**Gap between filled and empty levels and distance to the site's neighbours of rhenium-doped crystals**

The following table brings together 12 rhenium-doped crystals, with gap between filled and empty levels and distance to the site's neighbours for each, as calculated with HSE06 in the unnamed program.

<table>
<tr><th>crystal</th><th>crystal structure</th><th>defect</th><th>gap between filled and empty levels (eV)</th><th>mean distance to neighbours (Å)</th></tr>
<tr><td>GeTe</td><td>R3m</td><td>Re-doped, cell of 54 atoms</td><td>0.5</td><td>2.7746</td></tr>
<tr><td>SnS</td><td>Pnma</td><td>Re-doped, cell of 32 atoms</td><td>0.5</td><td>2.3782</td></tr>
<tr><td>InCuSe2</td><td>I-42d</td><td>Re-doped, cell of 32 atoms</td><td>0.6</td><td>2.4140</td></tr>
<tr><td>Cu2ZnSnSe4</td><td>I-42m</td><td>Re-doped, cell of 40 atoms</td><td>0.7</td><td>2.3863</td></tr>
<tr><td>InP</td><td>wurtzite</td><td>Re-doped, cell of 36 atoms</td><td>1.0</td><td>2.3220</td></tr>
<tr><td>Ta3N5</td><td>Cmcm</td><td>Re-doped, cell of 48 atoms</td><td>1.1</td><td>2.0650</td></tr>
<tr><td>TaNO</td><td>C2/m</td><td>Re-doped, cell of 36 atoms</td><td>1.3</td><td>2.0194</td></tr>
<tr><td>SrTiO3</td><td>I4/mcm</td><td>Re-doped, cell of 40 atoms</td><td>1.4</td><td>1.9837</td></tr>
<tr><td>Si3N4</td><td>P31c</td><td>Re-doped, cell of 28 atoms</td><td>1.8</td><td>1.9480</td></tr>
<tr><td>ScTaO4</td><td>P2/c</td><td>Re-doped, cell of 24 atoms</td><td>1.8</td><td>1.9683</td></tr>
<tr><td>ZrO2</td><td>P4_2/nmc</td><td>Re-doped, cell of 48 atoms</td><td>1.9</td><td>1.9903</td></tr>
<tr><td>SiO2</td><td>P3_221</td><td>Re-doped, cell of 27 atoms</td><td>2.7</td><td>1.8700</td></tr>
</table>

Taken as a group, the 5 crystals that contain oxygen reach an average gap between filled and empty levels of 1.8 eV, whereas the rest average 0.9 eV. The distance to the site's neighbours and the gap between filled and empty levels tend to pull in opposite directions: where the distance to the site's neighbours is larger, the gap between filled and empty levels is usually smaller. Re-doped InCuSe2 and Re-doped SnS go against the tendency: Re-doped InCuSe2 has the larger distance to the site's neighbours of the two (2.4140 Å against 2.3782 Å), while its gap between filled and empty levels is larger (0.6 eV against 0.5 eV).